The table below lists the density and band gap of 14 crystals of space group R3, all calculated with PBEsol in VASP.

```
crystal    density (g/cm³)  band gap (eV)
V3Al3P8               2.71          0.000
V3Al3N8               3.61          0.253
V3Al3As8              4.06          0.000
Nb2GeO6               4.88          1.960
Al9CoNi5              4.89          0.000
AlGa2N3               5.21          2.569
GaCuSi2O6             5.30          0.293
TiGa3O6               5.85          0.000
Mg2HfSiO6             5.87          4.948
KLiBi2O6              6.79          0.314
YAlGaBiO6             7.39          2.904
Pd4Te5Se3             8.18          0.000
Ru4GeSn3             10.65          0.000
WMo                  14.70          0.000
```

The densities scatter without a clear trend when we order the crystals by band gap. Down the group, the density changes direction along the way: V3Al3N8 3.61 g/cm³, V3Al3P8 2.71 g/cm³, V3Al3As8 4.06 g/cm³. The 3 crystals that contain vanadium have a mean density of 3.46 g/cm³, while the others average 7.25 g/cm³. WMo has the highest density in the table, 14.70 g/cm³, while V3Al3P8 has the lowest, 2.71 g/cm³.